Below we give the band gaps for 8 crystals of space group R-3, as calculated with MS2 in VASP. The crystal structures come from a prior relaxation with PBEsol. Unlike the other columns, the mean atomic mass is not a calculated result. It follows from the formula alone. These results say nothing about whether all the crystals can be made, and several of them are so far only hypothetical.

```
crystal    mean atomic mass (u)  band gap (eV)
NaMo6Se8                  82.03           0.00
Mo6PbS8                   69.29           0.00
SiSnPb2O6                 65.72           1.77
Mo6SnS8                   63.39           0.00
CaMo6S8                   58.15           0.00
Li2NbBiO6                 41.18           1.67
AlGaO3                    28.94           4.36
CaCdC2O6                  27.25           4.04
```

A higher mean atomic mass mostly goes with a smaller band gap in this set. One exception is SiSnPb2O6: its mean atomic mass is higher than that of CaMo6S8 (65.72 u against 58.15 u), yet its band gap is larger (1.77 eV against 0.00 eV). For the 4 entries that contain molybdenum, the average band gap comes to 0.00 eV, while the remaining entries average 2.96 eV.